## Calculated ionisation energy, band gap and electron affinity of films that contain calcium

The table below lists the ionisation energy, band gap and electron affinity of 7 films that contain calcium, all calculated with HSE06@PBE in GPAW. Before any of these values were calculated, the structures were relaxed using PBE.

```
crystal,crystal structure,film,ionisation energy (eV),band gap (eV),electron affinity (eV)
CaF2(010),Pnma,7.3 Å,9.783,8.65,1.1
SrCa2F6(110),Immm,13.0 Å,9.666,8.52,1.1
CaBe2CS(11-20),P3m1,5.1 Å,3.818,2.05,1.8
Ca4AsPI2(010),C2/m,4.4 Å,4.441,2.19,2.2
Ca3Se2S(11-20),P-6m2,4.1 Å,5.953,3.51,2.4
CaMoO4(001),I4_1/a,11.6 Å,8.686,5.15,3.5
CaCd2As2(11-20),P-3m1,6.7 Å,4.708,0.70,4.0
```

A larger band gap tends to go with a higher ionisation energy in this table. The comparison of CaBe2CS(11-20) with CaCd2As2(11-20) goes against the trend. With 2.05 eV to 0.70 eV, CaBe2CS(11-20) has the larger band gap, but with 3.818 eV to 4.708 eV, its ionisation energy is the lower of the two. Of all the crystals here, CaF2(010) has the highest ionisation energy, at 9.783 eV, and CaBe2CS(11-20) the lowest ionisation energy, at 3.818 eV.